### Calculated minimum direct gap and effective hole mass for crystals of space group Amm2

For 6 crystals of space group Amm2, the minimum direct gap and effective hole mass were calculated with r2SCAN, using the unnamed plane-wave code. The results are collected in the table that follows. All structures entered the calculations already relaxed, the relaxation having been done with PBEsol. The column for mean atomic mass stands apart from the others, since it is obtained from the formula alone.

| crystal | mean atomic mass (u) | minimum direct gap (eV) | hole mass (mₑ) |
|---|---|---|---|
| KScTi2O6 | 28 | 3.47 | 1.605 |
| KScZr2O6 | 36 | 4.28 | 1.795 |
| MgHfTiO5 | 41 | 3.61 | 3.049 |
| MoPbO5 | 55 | 0.97 | 1.780 |
| ZrTiPb2O6 | 65 | 2.64 | 0.576 |
| ZrHf3Se8 | 105 | 0.61 | 0.299 |

Read row by row, the table suggests that the effective hole mass mostly follows the minimum direct gap upward. The trend fails for KScTi2O6 against MoPbO5: KScTi2O6 leads in minimum direct gap (3.47 eV against 0.97 eV), but its effective hole mass is smaller (1.605 mₑ against 1.780 mₑ). A calculation of this type cannot establish that a crystal can be made, and some of those considered here are so far known only from theory.